**Elastic constant C33, formation energy, mean nearest-neighbour distance and shear modulus for a set of crystals of space group P4/mmm**

Below are the elastic constant C33, formation energy, mean nearest-neighbour distance and shear modulus of 9 crystals of space group P4/mmm. All values were calculated with MACE-MPA-0+D3(BJ), using MACE 0.3.16.

```json
[
  {"crystal": "BaSrTeO", "C33 (GPa)": 88.0, "formation energy (eV/atom)": -1.832, "mean nearest-neighbour distance (Å)": 3.08, "shear modulus (GPa)": 27.6},
  {"crystal": "BaSrSO", "C33 (GPa)": 101.5, "formation energy (eV/atom)": -2.375, "mean nearest-neighbour distance (Å)": 2.86, "shear modulus (GPa)": 32.1},
  {"crystal": "BaSrSeO", "C33 (GPa)": 102.3, "formation energy (eV/atom)": -2.207, "mean nearest-neighbour distance (Å)": 2.95, "shear modulus (GPa)": 29.8},
  {"crystal": "Ba2ZrPbO6", "C33 (GPa)": 248.6, "formation energy (eV/atom)": -2.703, "mean nearest-neighbour distance (Å)": 2.29, "shear modulus (GPa)": 70.7},
  {"crystal": "BaCaSn2O6", "C33 (GPa)": 284.9, "formation energy (eV/atom)": -2.408, "mean nearest-neighbour distance (Å)": 2.21, "shear modulus (GPa)": 83.9},
  {"crystal": "Ba2HfTiO6", "C33 (GPa)": 308.5, "formation energy (eV/atom)": -3.459, "mean nearest-neighbour distance (Å)": 2.19, "shear modulus (GPa)": 104.8},
  {"crystal": "BaHfAl2O6", "C33 (GPa)": 323.0, "formation energy (eV/atom)": -3.082, "mean nearest-neighbour distance (Å)": 2.00, "shear modulus (GPa)": 95.9},
  {"crystal": "SrZrAl2O6", "C33 (GPa)": 378.7, "formation energy (eV/atom)": -3.158, "mean nearest-neighbour distance (Å)": 1.98, "shear modulus (GPa)": 133.8},
  {"crystal": "KScTi2O6", "C33 (GPa)": 421.3, "formation energy (eV/atom)": -3.009, "mean nearest-neighbour distance (Å)": 2.06, "shear modulus (GPa)": 69.6}
]
```

The highest elastic constant C33 belongs to KScTi2O6 (421.3 GPa), the lowest elastic constant C33 to BaSrTeO (88.0 GPa). In most cases, a crystal whose elastic constant C33 is higher has a smaller mean nearest-neighbour distance. An exception: BaSrSeO, with a higher elastic constant C33 than BaSrSO (102.3 GPa against 101.5 GPa), has a mean nearest-neighbour distance of 2.95 Å, which is larger than the 2.86 Å of BaSrSO. The 4 crystals that contain strontium have a mean elastic constant C33 of 167.6 GPa. The others have a mean of 317.3 GPa. The elastic constant C33 neither rises nor falls steadily along BaSrSO 101.5 GPa, BaSrSeO 102.3 GPa, BaSrTeO 88.0 GPa, where only one element changes down a group.